Films that contain antimony and their work function and mean nearest-neighbour distance

Each row is one of 11 films that contain antimony. The columns give the work function and mean nearest-neighbour distance. These are calculated values (LDA, VASP 6.6.1).

| crystal | crystal structure | film | work function (eV) | mean nearest-neighbour distance (Å) |
|---|---|---|---|---|
| In3Bi2Sb(010) | – | 9 Å, Bi at the surface | 4.527 | 3.02 |
| SnPbSb2(11-20) | P-6m2 | 5.1 Å | 4.597 | 2.92 |
| LaAuSb2(100) | P4/nmm | 6.6 Å | 4.187 | 2.91 |
| TaNbSb2(100) | Imm2 | 7.3 Å | 4.649 | 2.74 |
| ZnSnSb2(110) | I-42d | 6.6 Å | 4.924 | 2.65 |
| GaSb(110) | zinc blende | 6.5 Å | 4.877 | 2.62 |
| RhSb3(110) | Im-3 | 16.3 Å | 4.769 | 2.56 |
| CoAgSb2(10-10) | P-3m1 | 7.0 Å | 4.776 | 2.53 |
| MnSiSb2(11-20) | P3m1 | 5.9 Å | 4.690 | 2.40 |
| IrSbS(100) | Pmn2_1 | 11.5 Å | 5.265 | 2.38 |
| Ga2SbN(110) | – | 9 Å, N at the surface | 5.008 | 2.17 |

Ga2SbN(110) has the smallest mean nearest-neighbour distance of all entries. In3Bi2Sb(010) has the largest mean nearest-neighbour distance. Compare the work function and mean nearest-neighbour distance columns. Mostly, where the work function is larger, the mean nearest-neighbour distance is smaller. Compare ZnSnSb2(110) (work function 4.924 eV, mean nearest-neighbour distance 2.65 Å) with MnSiSb2(11-20) (work function 4.690 eV, mean nearest-neighbour distance 2.40 Å). ZnSnSb2(110) has the larger work function, yet the larger mean nearest-neighbour distance.